# Results for crystals of space group P-6m2: mean nearest-neighbour distance, Young's modulus and elastic constant C33

Calculations with PET-OMat-S in UPET gave the mean nearest-neighbour distance, Young's modulus and elastic constant C33 listed here for 19 crystals of space group P-6m2.

| crystal | mean nearest-neighbour distance (Å) | Young's modulus (GPa) | C33 (GPa) |
|---|---|---|---|
| TiNb2CN2 | 2.2153 | 409.99 | 687.67 |
| Ti2NbSiC2 | 2.2407 | 313.72 | 364.10 |
| Hf2W2CN3 | 2.2429 | 382.57 | 569.14 |
| Nb3CN2 | 2.2487 | 458.45 | 700.22 |
| Co3SiGe | 2.2855 | 152.77 | 325.08 |
| Ta4AlInC2 | 2.3749 | 266.49 | 298.87 |
| ScTaInC | 2.4398 | 180.85 | 215.49 |
| ZnNi4Pb | 2.4495 | 77.35 | 251.92 |
| Mn2SiSn | 2.4997 | 189.35 | 234.99 |
| Al2NiCu | 2.5007 | 171.88 | 277.99 |
| FeCo2Pd | 2.5088 | 134.12 | 275.09 |
| NiRu2Mo | 2.6160 | 272.90 | 427.24 |
| InCu2Sn | 2.6229 | 57.21 | 121.11 |
| NiIr11 | 2.6959 | 321.68 | 538.17 |
| Cr2BiSb | 2.7778 | 93.59 | 91.59 |
| SrCdGe | 2.9516 | 55.65 | 42.90 |
| Sc2GaBi3 | 2.9992 | 25.03 | 89.86 |
| MgTiHg6 | 3.0205 | 37.58 | 81.72 |
| Rb4CuAsBr3 | 3.1887 | 9.52 | 61.91 |

As a tendency, crystals with a higher elastic constant C33 also showed a higher Young's modulus. This did not hold for Co3SiGe and Mn2SiSn. Co3SiGe had a higher elastic constant C33 (325.08 GPa, against 234.99 GPa for Mn2SiSn), and yet its Young's modulus was lower: 152.77 GPa against 189.35 GPa. Another pair that did not follow the tendency was FeCo2Pd and ScTaInC. FeCo2Pd had the higher elastic constant C33 (275.09 GPa versus 215.49 GPa), but its Young's modulus was lower, at 134.12 GPa against 180.85 GPa. For the crystals that contain nitrogen, 3 in all, the mean Young's modulus came to 417.00 GPa. The others averaged 147.48 GPa. Of all entries, the Young's modulus was highest for Nb3CN2 (458.45 GPa) and lowest for Rb4CuAsBr3 (9.52 GPa).